### Maximum zone-centre phonon frequency without LO shift and band gap for a set of crystals that contain phosphorus

Below are the maximum zone-centre phonon frequency without LO shift and band gap of 6 crystals that contain phosphorus. All values come from PBE calculations run in Quantum ESPRESSO.

| crystal | structure | max. phonon at Γ, no LO shift (cm⁻¹) | band gap (eV) |
|---|---|---|---|
| TaP | rock salt | 257.46 | 0.0 |
| Sc2BeP2S | P-6m2 | 907.49 | 0.4 |
| CaGa2P2 | P6_3/mmc | 315.48 | 0.2 |
| HgSnPN | P3m1 | 550.31 | 0.0 |
| Al2GaAs2P | Imm2 | 414.28 | 1.5 |
| Al2BP2N | P3m1 | 859.33 | 0.0 |

The band gap and the maximum zone-centre phonon frequency without LO shift appear unrelated in this table, at least in any clear way.